Calculated outward shift of the neighbours and maximum shift of a host atom across point defects in crystals that contain silicon

MACE was used to compute the outward shift of the neighbours and maximum shift of a host atom of 9 point defects in crystals that contain silicon with MACE-MPA-0. The table collects the results.

| crystal | crystal structure | defect | mean outward shift of neighbours (Å) | max. shift of a host atom (Å) |
|---|---|---|---|---|
| HfCoNiSi2 | I-4m2 | Si-on-Ni antisite, cell of 25 atoms | 0.13 | 0.13 |
| In2SiGeO7 | Cm | Si-on-In antisite, cell of 33 atoms | -0.32 | 0.98 |
| GeSiC2 | P3m1 | C-on-Si antisite (site 2 of 2), cell of 32 atoms | -0.19 | 0.22 |
| Si3C | P-4m2 | C-on-Si antisite (next to 2 C), +1.2% biaxial strain in the (001) plane, cell of 32 atoms | -0.35 | 0.35 |
| MoSi2 | Fmmm | Mo-on-Si antisite, +0.75% biaxial strain in the (110) plane, cell of 27 atoms | 0.03 | 0.07 |
| ZrCuSiP | P4/nmm | Zr vacancy, cell of 31 atoms | -0.03 | 0.04 |
| SiGeO4 | Pc | Si-on-Ge antisite, cell of 24 atoms | -0.13 | 0.19 |
| Si3Ge7 | R3m | Ge vacancy (site 6 of 7), cell of 29 atoms | -0.30 | 0.31 |
| Si2Ge3Sn | P3m1 | Ge-on-Sn antisite, cell of 24 atoms | -0.12 | 0.14 |

The Si-on-In antisite in In2SiGeO7 has the largest maximum shift of a host atom in the table, at 0.98 Å. The Zr vacancy in ZrCuSiP has the smallest, at 0.04 Å. Crystals with a larger maximum shift of a host atom mostly have a smaller outward shift of the neighbours. The rule is not strict, though. The tendency does not hold for the Si-on-Ni antisite in HfCoNiSi2 and the Zr vacancy in ZrCuSiP. With 0.13 Å against 0.04 Å, the Si-on-Ni antisite in HfCoNiSi2 has the larger maximum shift of a host atom, but with 0.13 Å against -0.03 Å, its outward shift of the neighbours is larger.